### Calculated mean nearest-neighbour distance and density for crystals of space group Immm that contain sulfur

This table holds calculated mean nearest-neighbour distance and density for 9 crystals of space group Immm that contain sulfur. The method is PBE, and the program is Quantum ESPRESSO. Unlike the other columns, the mean atomic mass is taken from the formula alone.

```
crystal,mean nearest-neighbour distance (Å),density (g/cm³),mean atomic mass (u)
La3SeS2,2.9428,5.859,93.30
Sn3Se2S,2.9663,5.632,91.02
La2YS3,2.8404,5.341,77.15
GaIn2S3,2.7362,5.011,65.92
Sc3SN2,2.2506,3.987,32.49
Sc3S2N,2.3935,3.772,35.50
ZrTiGe2S8,2.3933,3.583,45.07
CsFeS2,2.5457,3.502,63.22
InPS3,2.2863,3.035,48.39
```

The mean nearest-neighbour distance ranges from 2.2506 Å for Sc3SN2 up to 2.9663 Å for Sn3Se2S. Crystals with a larger mean nearest-neighbour distance mostly have a higher mean atomic mass too. InPS3 and Sc3S2N are one counterexample. The mean nearest-neighbour distance of Sc3S2N (2.3935 Å) is larger than that of InPS3 (2.2863 Å), but the mean atomic mass of Sc3S2N (35.50 u) is lower than that of InPS3 (48.39 u).